The following table gives minimum direct gap, electron affinity and ionisation energy for 8 films that contain germanium. Each value is a calculated one. The method is r2SCAN+rVV10, and the program is VASP. All structures were first relaxed with PBEsol. The calculations here used those structures.

| crystal | crystal structure | film | minimum direct gap (eV) | electron affinity (eV) | ionisation energy (eV) |
|---|---|---|---|---|---|
| Ge4SnTe5(010) | Cm | 8.4 Å | 0.7 | 4.0 | 4.66 |
| GeSnTeSe(11-20) | R3m | 8.4 Å | 0.8 | 4.0 | 4.78 |
| SiGe(110) | zinc blende | 5.9 Å, H-capped | 1.7 | 3.1 | 4.85 |
| Ge3TeSeS(010) | Cm | 5.9 Å | 0.8 | 4.2 | 4.87 |
| Ge3Sn(11-20) | R3m | 4.2 Å, H-capped | 2.2 | 3.1 | 5.06 |
| PbGeO3(001) | C2/m | 20.1 Å | 1.5 | 4.0 | 5.54 |
| SiGeO4(010) | Cmmm | 12.3 Å | 2.9 | 5.3 | 8.16 |
| Al2Ge2O7(001) | C2/c | 9.1 Å | 4.1 | 4.3 | 8.39 |

Al2Ge2O7(001) has the highest ionisation energy in the table, 8.39 eV. Ge4SnTe5(010) has the lowest, 4.66 eV. The ionisation energy tends to follow the minimum direct gap. When the minimum direct gap is larger, the ionisation energy is mostly higher.

SiGe(110) and Ge3TeSeS(010) break the pattern. The minimum direct gap is 1.7 eV for SiGe(110) and 0.8 eV for Ge3TeSeS(010). The ionisation energy is 4.85 eV for SiGe(110) and 4.87 eV for Ge3TeSeS(010), so that of SiGe(110) is lower. Among these crystals, 3 contain oxygen. Their mean ionisation energy is 7.36 eV. For the rest it is 4.84 eV.